For 6 point defects in crystals that contain aluminium, the maximum atomic spin moment and substitution energy were computed at the PBE level with CP2K. The results are collected in the table.

```
crystal	crystal structure	defect	max. spin moment of an atom (μB)	substitution energy (eV)
Cr4AlCuS8	F-43m	Sn-doped, cell of 28 atoms	3.25	1.97
Sc2AlInO6	R3	W-doped, cell of 40 atoms	2.62	1.11
Al2S3	Cc	N-doped, cell of 30 atoms	0.87	2.35
AlBO3	R-3c	Pb-doped, cell of 40 atoms	0.57	7.01
AlN	wurtzite	Pb-doped, −1.5% biaxial strain in the (0001) plane, cell of 36 atoms	0.30	7.35
ScAlGa2N4	P-42m	Pb-doped, cell of 32 atoms	0.19	3.69
```

Where the maximum atomic spin moment is larger, the substitution energy is, as a rule, lower. This tendency is not followed by Sn-doped Cr4AlCuS8 and W-doped Sc2AlInO6. Although Sn-doped Cr4AlCuS8 has the larger maximum atomic spin moment (3.25 μB against 2.62 μB), its substitution energy is higher (1.97 eV against 1.11 eV). The highest substitution energy in the table is found for Pb-doped AlN (7.35 eV), the lowest for W-doped Sc2AlInO6 (1.11 eV).

Defect energies are given for neutral defects, with atoms exchanged with the pure elements.